In this example, 9 crystals that contain sulfur are compared. Their density, elastic constant C33 and elastic constant C44 were calculated with GFN1-xTB, using tblite 0.8.0.

```
crystal     structure  density (g/cm³)  C33 (GPa)  C44 (GPa)
NbW2MoS8        P-6m2             6.61         88       7.15
W2Se3S          P-3m1             9.61         81      15.78
TaW3S8          P-6m2             8.05         86       7.45
NbWMo2S8        P-6m2             5.85         91       3.76
NbMo3Se4S4       P3m1             6.29         92       4.51
TaWMo2S8         P3m1             6.49         89       7.13
NbW3Se2S6        P3m1             7.99         92       4.68
Nb5S4            I4/m             6.26        112      43.64
TaW2MoS8        P-6m2             7.27         89       7.89
```

A higher elastic constant C33 mostly goes with a lower density in this table, but not in every case. An exception to this tendency is formed by NbW3Se2S6 and TaWMo2S8. The elastic constant C33 of NbW3Se2S6 is higher (92 GPa against 89 GPa), yet its density (7.99 g/cm³) is higher than that of TaWMo2S8 (6.49 g/cm³). Clearly different values of density are obtained for NbWMo2S8 (5.85 g/cm³) and NbW3Se2S6 (7.99 g/cm³), even though their elastic constant C33 is nearly the same (91 GPa and 92 GPa).